Crystals of space group I4mm that contain oxygen compared by volume per atom and lattice parameter c

Below are volume per atom and lattice parameter c of 8 crystals of space group I4mm that contain oxygen. None of the values is measured. They were computed in ABINIT with LDA.

| crystal | volume per atom (Å³) | c (Å) |
|---|---|---|
| ZrTiPb2S2O4 | 16.798 | 11.28 |
| ZrTiSn2S2O4 | 16.292 | 11.15 |
| Ca2ZrTiS2O4 | 15.635 | 10.97 |
| ZrTiCd2S2O4 | 15.341 | 10.90 |
| ZrTiGe2O6 | 12.631 | 8.79 |
| BaHf2PbO6 | 13.724 | 8.22 |
| ZrTiPb2O6 | 12.918 | 8.18 |
| BaTi2PbO6 | 12.132 | 7.99 |

Sorting by volume per atom roughly sorts by lattice parameter c too. The crystals with a larger volume per atom mostly show a larger lattice parameter c. BaHf2PbO6 goes against this trend. Its volume per atom is larger than that of ZrTiGe2O6, 13.724 Å³ against 12.631 Å³. Yet its lattice parameter c is smaller, 8.22 Å against 8.79 Å.